For this report I calculated the density and lattice parameter a of 8 crystals with the antifluorite structure with rev-vdW-DF2, using CP2K, and the results are collected in the table.

```
crystal  density (g/cm³)  a (Å)
Ta2Si              11.81  6.031
Ga2Pt              10.28  6.002
Ga2Au               9.49  6.175
Nb2Si               6.44  6.043
Al2Cu               4.03  5.785
Rb2O                3.97  6.790
Rb2Te               3.20  8.523
Na2O                2.42  5.540
```

As far as this table shows, the density does not follow the lattice parameter a in any obvious way. At the top of the range for lattice parameter a is Rb2Te with 8.523 Å, and at the bottom is Na2O with 5.540 Å. Ga2Pt and Nb2Si have nearly the same lattice parameter a (6.002 Å and 6.043 Å), but their densities are clearly different, at 10.28 g/cm³ and 6.44 g/cm³.